# Table of effective electron mass and band gap for crystals that contain gallium

I calculated the effective electron mass and band gap of 11 crystals that contain gallium with PBE+D3, using SIESTA, and collected the results in the table below. The geometries were relaxed with PBE in a separate step before I ran these calculations. Note on the mean atomic mass: it is derived from the formula, not from the calculations.

| crystal | electron mass (mₑ) | mean atomic mass (u) | band gap (eV) |
|---|---|---|---|
| Zn3Al2GaIn3O12 (Cm) | 0.225 | 40.8 | 1.63 |
| Ga10SbAsP8 (Pm) | 0.088 | 57.1 | 0.40 |
| LuAl2GaO6 (R3) | 0.359 | 39.5 | 3.62 |
| AlGa4P5 (I-4) | 0.330 | 46.1 | 1.67 |
| AlGaO3 (R3c) | 0.323 | 28.9 | 3.56 |
| AlGaIn2S6 (Cm) | 0.168 | 51.9 | 1.16 |
| Al3GaIn2N6 (Cm) | 0.186 | 38.7 | 1.54 |
| AlGaInAs3 (Cm) | 0.033 | 72.7 | 0.44 |
| AlGa2InO6 (R3) | 0.229 | 37.7 | 2.35 |
| Zn3AlGa2In3O12 (Cm) | 0.202 | 42.8 | 1.41 |
| AlGa2In2N5 (C222_1) | 0.110 | 46.6 | 0.78 |

Crystals with a larger band gap mostly have a larger effective electron mass as well. Against this tendency, the effective electron mass of AlGaO3 (0.323 mₑ) is smaller than that of AlGa4P5 (0.330 mₑ), although AlGaO3 has a larger band gap (3.56 eV against 1.67 eV). The 5 crystals that contain oxygen have a mean effective electron mass of 0.268 mₑ, the others one of 0.152 mₑ. Whether each of these crystals can be made is not something these calculations can tell. A few exist only on paper.